**Crystals that contain selenium: calculated density and Poisson's ratio**

The table below lists the density and Poisson's ratio of 8 crystals that contain selenium, calculated with r2SCAN in VASP.

```json
[
  {"crystal": "Ba5Se4S", "structure": "Immm", "density (g/cm³)": 4.78, "Poisson's ratio": 0.254},
  {"crystal": "GaBiSeO6", "structure": "P312", "density (g/cm³)": 6.94, "Poisson's ratio": 0.305},
  {"crystal": "Sn4TeSe2S", "structure": "Pmmm", "density (g/cm³)": 5.97, "Poisson's ratio": 0.309},
  {"crystal": "PtSe", "structure": "P4_2/mmc", "density (g/cm³)": 10.51, "Poisson's ratio": 0.401},
  {"crystal": "Hg4TeSe3", "structure": "P3m1", "density (g/cm³)": 7.77, "Poisson's ratio": 0.373},
  {"crystal": "Ga4Si2SeS", "structure": "I-4", "density (g/cm³)": 4.16, "Poisson's ratio": 0.252},
  {"crystal": "NbCu3Se4", "structure": "I-42m", "density (g/cm³)": 5.71, "Poisson's ratio": 0.396},
  {"crystal": "Ge3SeS2", "structure": "P-3m1", "density (g/cm³)": 4.89, "Poisson's ratio": 0.207}
]
```

Of all entries, PtSe has the highest density at 10.51 g/cm³, while Ga4Si2SeS has the lowest at 4.16 g/cm³. Where Poisson's ratio is higher, density is usually higher too. Compare NbCu3Se4 with GaBiSeO6. The Poisson's ratio of NbCu3Se4 is higher (0.396 against 0.305), yet its density (5.71 g/cm³) is lower than that of GaBiSeO6 (6.94 g/cm³).